This table covers 14 crystals that contain oxygen. Their density of states near the Fermi level and Fermi velocity were calculated with LDA using Quantum ESPRESSO 7.5. Mean atomic masses in the table come directly from the formulas, not from the calculations.

```
crystal,structure,mean atomic mass (u),DOS within 0.2 eV of the Fermi level (states/eV per atom),mean Fermi velocity (×10⁵ m/s)
SrCuO2,P4/mmm,45.8,0.171,6.9
InAgO,P4/mmm,79.6,0.205,5.9
LiInTeO,Pmm2,66.3,0.234,4.6
WO2F,P4/mmm,58.7,0.302,6.6
WClO2,P4/mmm,62.8,0.337,6.4
GaCuO2,R3m,41.3,0.341,1.9
HfTiCO,P4/mmm,63.6,0.377,6.4
SrFeO2,P4/mmm,43.9,0.445,3.9
V2CO,R-3m,32.5,0.510,4.2
CuO,rock salt,39.8,0.679,4.9
CdCuO2,P3m1,52.0,0.724,1.9
NiO,rock salt,37.3,0.887,4.3
WO2,fluorite,71.9,1.374,2.2
CoO,rock salt,37.5,1.858,1.8
```

Between CoO, at 1.8 ×10⁵ m/s, and SrCuO2, at 6.9 ×10⁵ m/s, lie all other Fermi velocities of the table. Crystals with a higher Fermi velocity tend to have a lower density of states near the Fermi level. NiO runs against this tendency: its Fermi velocity of 4.3 ×10⁵ m/s is higher than that of GaCuO2 (1.9 ×10⁵ m/s), yet its density of states near the Fermi level, 0.887 states/eV per atom, is higher than the 0.341 states/eV per atom of GaCuO2.